Below: maximum shift of a host atom, outward shift of the neighbours and maximum gap near the Fermi level for 7 point defects in crystals that contain silicon, as calculated with GFN1-xTB in tblite 0.8.0.

\begin{tabular}{lrrrrr}
\hline
crystal & crystal structure & defect & max. shift of a host atom (Å) & mean outward shift of neighbours (Å) & max. gap near the Fermi level (eV) \\
\hline
SiGe & R3m & Ge-on-Si antisite (next to 1 Ge and 3 Si), +2.4\% biaxial strain in the (0001) plane, cell of 32 atoms & 0.042 & 0.04 & 0.2 \\
Si5SnC6 & P31m & C-on-Si antisite (site 2 of 2), cell of 36 atoms & 0.288 & -0.28 & 2.8 \\
Si5Ge6Sn & Cm & Sn-on-Si antisite (site 4 of 5), cell of 36 atoms & 0.183 & 0.17 & 0.3 \\
Si3Ge & Cmcm & Si-on-Ge antisite, +2.4\% biaxial strain in the (010) plane, cell of 32 atoms & 0.056 & -0.05 & 0.2 \\
Si3Ge4Sn & P-4m2 & Ge-on-Sn antisite, cell of 32 atoms & 0.143 & -0.14 & 0.3 \\
Si2Ge & I-4m2 & Ge-on-Si antisite (next to 4 Si), cell of 30 atoms & 0.051 & 0.05 & 0.4 \\
SiC & P6\_3mc & C-on-Si antisite (site 1 of 2), +4.5\% biaxial strain in the (0001) plane, cell of 32 atoms & 0.264 & -0.24 & 2.4 \\
\hline
\end{tabular}

The largest maximum shift of a host atom in the table was found for the C-on-Si antisite in Si5SnC6, at 0.288 Å. The smallest maximum shift of a host atom was that of the Ge-on-Si antisite in SiGe, at 0.042 Å. In most cases, a crystal with a larger maximum shift of a host atom also showed a larger maximum gap near the Fermi level. One case ran the other way: the Sn-on-Si antisite in Si5Ge6Sn, with the larger maximum shift of a host atom (0.183 Å against 0.051 Å for the Ge-on-Si antisite in Si2Ge), had a maximum gap near the Fermi level of 0.3 eV, smaller than the 0.4 eV of the Ge-on-Si antisite in Si2Ge. The mean maximum shift of a host atom was 0.205 Å among the 3 crystals that contain tin and 0.103 Å among the rest.